Ionisation energy, mean nearest-neighbour distance and surface energy of films with (110) faces from calculation

Calculated ionisation energy, mean nearest-neighbour distance and surface energy of 14 films with (110) faces are collected in the table. All values were obtained with r2SCAN+D3(BJ)-ATM in the unnamed code.

| crystal | crystal structure | film | ionisation energy (eV) | mean nearest-neighbour distance (Å) | surface energy (J/m²) |
|---|---|---|---|---|---|
| K2O(110) | antifluorite | 9.0 Å | 2.47 | 2.644 | 0.5 |
| Sr2ZnAsP(110) | Cmc2_1 | 12.2 Å | 2.71 | 2.626 | 1.1 |
| Rb2Se(110) | antifluorite | 17.2 Å | 3.48 | 3.412 | 0.3 |
| ScAlN2(110) | P4/mmm | 10.7 Å | 3.74 | 2.076 | 1.3 |
| Sc3InN4(110) | P4/mmm | 11.4 Å | 4.04 | 2.211 | 1.4 |
| CdGeAs2(110) | I-42d | 16.8 Å | 5.19 | 2.468 | 0.7 |
| AlCuSe2(110) | I-42d | 6.0 Å | 5.68 | 2.350 | 0.6 |
| CuBSe2(110) | I-42d | 3.7 Å | 5.83 | 2.054 | 0.3 |
| InAgSe2(110) | I-42d | 6.4 Å | 5.89 | 2.554 | 0.4 |
| Cs2PtBr6(110) | Fm-3m | 15.0 Å | 6.63 | 2.763 | 0.2 |
| ThSiO4(110) | I4_1/amd | 12.6 Å | 7.29 | 1.754 | 1.4 |
| K2NaAlF6(110) | Fm-3m | 8.6 Å | 7.91 | 2.016 | 0.7 |
| SnO2(110) | Pbcn | 3.7 Å | 8.01 | 1.970 | 1.4 |
| BSbO4(110) | I4_1/amd | 4.4 Å | 8.40 | 1.599 | 1.5 |

The highest ionisation energy in the set belongs to BSbO4(110), at 8.40 eV, while K2O(110) has the lowest ionisation energy, at 2.47 eV. The mean nearest-neighbour distance mostly decreases as the ionisation energy increases. The trend does not hold for Cs2PtBr6(110) and ScAlN2(110). Although the ionisation energy of Cs2PtBr6(110) is higher (6.63 eV compared with 3.74 eV), its mean nearest-neighbour distance is larger, at 2.763 Å against 2.076 Å.